## Density and mean nearest-neighbour distance of crystals that contain arsenic

For 9 crystals that contain arsenic, the density and mean nearest-neighbour distance below were calculated with SevenNet-l3i5 in SevenNet 0.13.0. Mean atomic mass comes from the formula, not from the calculations.

| crystal | structure | density (g/cm³) | mean atomic mass (u) | mean nearest-neighbour distance (Å) |
|---|---|---|---|---|
| SiSbAsO7 | P6_3 | 3.9 | 34 | 1.761 |
| Al3GaIn2As3P3 | Cm | 4.0 | 58 | 2.440 |
| TaWMoAsP2 | Cm | 10.5 | 100 | 2.487 |
| TaAs | zinc blende | 8.6 | 128 | 2.518 |
| GaIn3As3P | Amm2 | 5.1 | 84 | 2.546 |
| TaWMoAs3 | Amm2 | 11.2 | 114 | 2.576 |
| Mg6BiSbAs2 | Fmm2 | 3.8 | 63 | 2.752 |
| BaAgRhAs2 | I-4m2 | 7.4 | 100 | 2.769 |
| CdSnAs2 | R-3m | 6.7 | 95 | 2.860 |

- The density is highest for TaWMoAs3 (11.2 g/cm³) and lowest for Mg6BiSbAs2 (3.8 g/cm³).
- Crystals with a higher mean atomic mass mostly have a higher density.
- Compare TaAs and TaWMoAsP2: the mean atomic mass is 128 u against 100 u, the density 8.6 g/cm³ against 10.5 g/cm³, so TaAs combines a higher mean atomic mass with a density that is lower.
- TaAs is less dense than TaWMoAsP2 although its atoms are heavier, because they take up more room: 24.6 Å³ per atom against 15.7 Å³. Density is mean atomic mass divided by volume per atom, so this accounts for the difference.
- Mean density: 10.1 g/cm³ for the 3 crystals that contain tantalum, 5.2 g/cm³ for the rest.